# A comparison of crystals that contain silver by band gap, density of states near the Fermi level, density and mean nearest-neighbour distance

In the table I have put together the band gap, density of states near the Fermi level, density and mean nearest-neighbour distance of 10 crystals that contain silver. I calculated every value myself in VASP at the r2SCAN+D3(BJ) level.

| crystal | structure | band gap (eV) | DOS within 0.2 eV of the Fermi level (states/eV per atom) | density (g/cm³) | mean nearest-neighbour distance (Å) |
|---|---|---|---|---|---|
| AgAu2Sn | Amm2 | 0.00 | 0.3 | 13.886 | 2.8862 |
| Ag3Sn | Cu3Au type | 0.00 | 0.3 | 10.006 | 2.9607 |
| CuAg2Sn | Pm | 0.00 | 0.2 | 9.755 | 2.7706 |
| LiAg2Sb | Heusler | 0.00 | 0.1 | 7.757 | 2.8823 |
| AgAuS2 | C2/m | 0.00 | 0.1 | 7.656 | 2.3896 |
| Ag2O3 | Pn-3m | 0.00 | 0.7 | 6.988 | 2.1671 |
| LiAlAg2 | Heusler | 0.00 | 0.3 | 6.894 | 2.6930 |
| GaAgSeS | R3m | 0.00 | 0.4 | 5.914 | 2.5019 |
| GaAgSeS | P-6m2 | 0.00 | 0.4 | 4.946 | 2.3982 |
| AgGaS2 | P-6m2 | 0.00 | 0.3 | 4.401 | 2.3492 |

I found the highest density for AgAu2Sn, at 13.886 g/cm³, while the lowest belongs to AgGaS2, at 4.401 g/cm³. There is a rough trend in the table. The crystals with a higher density usually also have a larger mean nearest-neighbour distance. For Ag2O3 and GaAgSeS (P-6m2), the relation is reversed. The density of Ag2O3 is higher (6.988 g/cm³ against 4.946 g/cm³), but its mean nearest-neighbour distance is smaller (2.1671 Å against 2.3982 Å).